Gap between filled and empty levels and maximum atomic spin moment results for point defects in crystals that contain oxygen

The following gap between filled and empty levels and maximum atomic spin moment values were obtained from unnamed-code calculations with HSEsol. The set comprised 12 point defects in crystals that contain oxygen. All calculations used structures previously relaxed at the r2SCAN level.

| crystal | crystal structure | defect | gap between filled and empty levels (eV) | max. spin moment of an atom (μB) |
|---|---|---|---|---|
| NaLiNb2O6 | R3 | Li vacancy, cell of 39 atoms | 0.00 | 0.13 |
| Li2TaNbO6 | R3 | Li vacancy (site 1 of 2), cell of 39 atoms | 0.00 | 0.18 |
| CsPH2O4 | P2_1 | 25% Sn | 0.06 | 0.21 |
| Na2CO3 | C2/m | 12.5% B | 1.44 | 0.28 |
| Sc3GaO6 | R-3 | Sc vacancy (site 1 of 2), cell of 39 atoms | 0.16 | 0.35 |
| In2O3 | R-3c | As-doped, cell of 40 atoms | 1.02 | 0.39 |
| TiO2 | P3_121 | P-doped, cell of 27 atoms | 2.03 | 0.41 |
| ZrO2 | I4_1/amd | N-doped, cell of 30 atoms | 2.49 | 0.65 |
| YScSi2O7 | C2 | Ga-doped, cell of 33 atoms | 1.59 | 0.68 |
| VSeO4 | P2_1/c | Se vacancy, cell of 47 atoms | 1.82 | 0.72 |
| MgCdSn2O6 | R3 | V-doped, cell of 40 atoms | 2.39 | 0.79 |
| CrReO4 | P-43m | 12.5% N | 0.56 | 3.26 |

Crystals with a larger gap between filled and empty levels generally had a larger maximum atomic spin moment as well. Against the tendency, P-doped TiO2 shows a larger gap between filled and empty levels than CrReO4 with 12.5% N (2.03 eV vs. 0.56 eV), while its maximum atomic spin moment is smaller (0.41 μB vs. 3.26 μB).